For 9 crystals that contain silver, we compute the density of states near the Fermi level and Fermi velocity with LDA, using CP2K 2026.2, and collect the results in the table below. We first relax all structures with r2SCAN and then carry out the calculations on them. We do not calculate the mean atomic mass. We take it from the formula of each crystal.

| crystal | structure | DOS within 0.2 eV of the Fermi level (states/eV per atom) | mean atomic mass (u) | mean Fermi velocity (×10⁵ m/s) |
|---|---|---|---|---|
| AlCuAg | Imm2 | 0.22 | 66.1 | 11.007 |
| GaCu2Ag | P4/mmm | 0.27 | 76.2 | 10.613 |
| MgAg3 | Cu3Au type | 0.28 | 87.0 | 12.281 |
| Cu2Ag | P-3m1 | 0.29 | 78.3 | 11.238 |
| ZrAg | P4/nmm | 0.57 | 99.5 | 4.897 |
| Al2CoAg | Heusler | 0.58 | 55.2 | 5.238 |
| CaAg | Cmcm | 0.58 | 74.0 | 5.413 |
| TiAlAg2 | P4/mmm | 0.76 | 72.6 | 4.526 |
| Zr3Ag | I4/mmm | 1.17 | 95.4 | 2.852 |

Of all the crystals here, MgAg3 shows the highest Fermi velocity, at 12.281 ×10⁵ m/s, while Zr3Ag shows the lowest Fermi velocity, at 2.852 ×10⁵ m/s. Most crystals follow one pattern here: the higher the Fermi velocity, the lower the density of states near the Fermi level. MgAg3 does not follow this trend. Its Fermi velocity is higher than that of AlCuAg (12.281 ×10⁵ m/s against 11.007 ×10⁵ m/s), but its density of states near the Fermi level is higher (0.28 states/eV per atom against 0.22 states/eV per atom).